For 9 crystals of two elements, the band gaps were calculated with PBE+D3(BJ), using Quantum ESPRESSO 7.5, and are collected in the table that follows. It should be mentioned that the crystal structures had been relaxed with PBEsol before these values were calculated. It should be kept in mind that the mean atomic mass follows from the formula alone and is not a computed result.

```
crystal  structure  band gap (eV)  mean atomic mass (u)
SiO2        P6_422            5.6                  20.0
SiO2      I4_1/amd            6.1                  20.0
SiO2        P3_121            5.8                  20.0
BP        wurtzite            1.0                  20.9
RbCl     CsCl type            5.1                  60.5
La2O3        P-3m1            3.9                  65.2
MgTe      wurtzite            2.5                  76.0
BeCd2         C2/c            0.0                  77.9
BaS      rock salt            2.1                  84.7
```

In most cases, the crystals whose mean atomic mass is higher are those whose band gap is smaller. The tendency does not hold in every case. Compare La2O3 and BP: the former has the higher mean atomic mass (65.2 u against 20.9 u), but its band gap is larger (3.9 eV against 1.0 eV). Averaged over the 3 crystals that contain silicon, the band gap is 5.8 eV. For the remaining crystals the mean is 2.4 eV. Among these crystals, SiO2 (I4_1/amd) has the largest band gap and BeCd2 the smallest.